**Density of states near the Fermi level and distance to the site's neighbours of point defects in crystals that contain niobium**

This table brings together 10 point defects in crystals that contain niobium and their density of states near the Fermi level and distance to the site's neighbours. The numbers come from PBE calculations run in Quantum ESPRESSO.

| crystal | crystal structure | defect | DOS within 0.4 eV of the Fermi level (states/eV per atom) | mean distance to neighbours (Å) |
|---|---|---|---|---|
| Sc2Nb2BC | Cm | 25% Hf | 0.54 | 2.324 |
| Ba2ZrNbO6 | Fm-3m | Sb-doped, cell of 40 atoms | 0.14 | 2.222 |
| NbWCN | P3m1 | 25% Ta | 0.26 | 2.236 |
| NbSi2C3 | R3 | P-doped, cell of 24 atoms | 0.32 | 2.317 |
| NbVCN | P3m1 | 25% Pb | 0.51 | 2.366 |
| TaNbVN3 | P3m1 | 16.7% O | 0.28 | 2.237 |
| NbW2Mo3C6 | P3m1 | 16.7% B | 0.38 | 2.354 |
| NbRuB | P-62m | 16.7% S | 0.56 | 2.558 |
| Hf3NbN4 | Pm-3m | Zr-doped, cell of 32 atoms | 0.39 | 2.291 |
| Ta4NbVC4 | C2/m | 25% Zr | 0.31 | 2.257 |

The density of states near the Fermi level ranges from 0.14 states/eV per atom for Sb-doped Ba2ZrNbO6 up to 0.56 states/eV per atom for NbRuB with 16.7% S. On the whole, crystals with a higher density of states near the Fermi level also have a larger distance to the site's neighbours, though not every pair follows this. Not every crystal fits, though. Sc2Nb2BC with 25% Hf has a higher density of states near the Fermi level than NbVCN with 25% Pb (0.54 states/eV per atom against 0.51 states/eV per atom), yet a smaller distance to the site's neighbours (2.324 Å against 2.366 Å).